# Computed effective electron mass and band gap of selected crystals that contain oxygen

We calculated the effective electron mass and band gap of 11 crystals that contain oxygen with mBJ, using VASP 6.6.1. The table shows the results. The crystal structures had been relaxed with LDA before these calculations.

\begin{tabular}{lrrr}
\hline
crystal & structure & electron mass (mₑ) & band gap (eV) \\
\hline
ScInO3 & P3m1 & 0.52 & 4.07 \\
LuAl2GaO6 & R3 & 0.44 & 6.22 \\
AlGaO3 & R3c & 0.40 & 6.18 \\
Zn2Al3GaO8 & Cm & 0.41 & 4.01 \\
Zr2SiGeO8 & C2/m & 0.59 & 2.80 \\
Mg3Cd5O8 & Pm & 0.40 & 1.93 \\
LuAlO3 & R32 & 0.51 & 6.20 \\
AlGaO3 & R32 & 0.39 & 6.32 \\
AlInO3 & R3c & 0.37 & 4.55 \\
Sr3P2O8 & R-3m & 2.09 & 7.63 \\
Al2GaInO6 & R3 & 0.39 & 5.28 \\
\hline
\end{tabular}

The largest band gap belongs to Sr3P2O8, at 7.63 eV, while Mg3Cd5O8 has the smallest, at 1.93 eV. The effective electron mass does not follow the band gap in any clear way for these crystals.